Using CP2K 2026.2 with PBE, the minimum direct gap and formation energy were calculated for 9 crystals that contain zinc, and the results are gathered in the table. The mean atomic mass in the table requires no calculation, since it follows from the formula.

```
crystal               mean atomic mass (u)  minimum direct gap (eV)  formation energy (eV/atom)
Zn6TeSe5 (P3m1)                       76.2                     0.35                     -0.6585
Y2ZnO4 (R3m)                          43.9                     2.33                     -2.8400
ZnSnN2 (Pna2_1)                       53.0                     0.27                      0.1154
MgZn4S5 (R3m)                         44.6                     2.10                     -0.9230
Li2TiZnO4 (P-6m2)                     23.9                     0.81                     -2.1755
Mg3ZnO4 (C2/m)                        25.3                     3.47                     -2.3376
ZnCd3PbTe4Se (C222)                  119.9                     0.69                     -0.4090
MgTi2ZnO6 (R3)                        28.1                     3.26                     -2.6328
Zn3WPb3Sb2O14 (P321)                  63.9                     2.49                     -1.3113
```

There is a general trend for the formation energy to be lower where the minimum direct gap is larger. Still, there are departures from the trend, such as Mg3ZnO4 and Y2ZnO4. Here Mg3ZnO4 has the larger minimum direct gap, at 3.47 eV against 2.33 eV, while its formation energy is higher, at -2.3376 eV/atom against -2.8400 eV/atom. The highest formation energy in the table belongs to ZnSnN2 (0.1154 eV/atom), and the lowest to Y2ZnO4 (-2.8400 eV/atom). Taken as a group, the 5 crystals that contain oxygen show a mean formation energy of -2.2594 eV/atom. For the remaining crystals the mean is -0.4688 eV/atom.